### Distance to the site's neighbours and change in volume per atom of point defects in crystals that contain osmium: Calculated Values

Calculated with r2SCAN in VASP, the distance to the site's neighbours and change in volume per atom of 10 point defects in crystals that contain osmium are collected in the table below.

\begin{tabular}{lrrrr}
\hline
crystal & crystal structure & defect & mean distance to neighbours (Å) & change in volume (\%) \\
\hline
LiOsO3 & R-3c & Bi-doped, cell of 40 atoms & 2.19 & 2.708 \\
ThOs2B2 & Fddd & 25\% Ir & 2.16 & -0.063 \\
Mg2OsH6 & Fm-3m & Sc-doped, cell of 72 atoms & 2.32 & 0.390 \\
K2OsBr6 & Fm-3m & Se-doped, cell of 36 atoms & 2.24 & -0.023 \\
OsMo3 & Pm-3n & Co-doped, cell of 32 atoms & 2.74 & -0.643 \\
CsOs2O6 & Fd-3m & Cl-doped, cell of 36 atoms & 2.45 & 2.364 \\
LuOs3B2 & P6/mmm & Al-doped, cell of 36 atoms & 2.44 & 2.428 \\
ScOs2 & P6\_3/mmc & 25\% Zr & 3.08 & 0.318 \\
OsB2 & Pmmn & 6.25\% C & 1.80 & -0.326 \\
Ba2LiOsO6 & Fm-3m & 16.7\% S & 2.33 & 14.079 \\
\hline
\end{tabular}

The largest change in volume per atom in the table belongs to Ba2LiOsO6 with 16.7% S, at 14.079 %, and the smallest to Co-doped OsMo3, at -0.643 %. Sorting by the distance to the site's neighbours leaves the change in volume per atom without a clear pattern.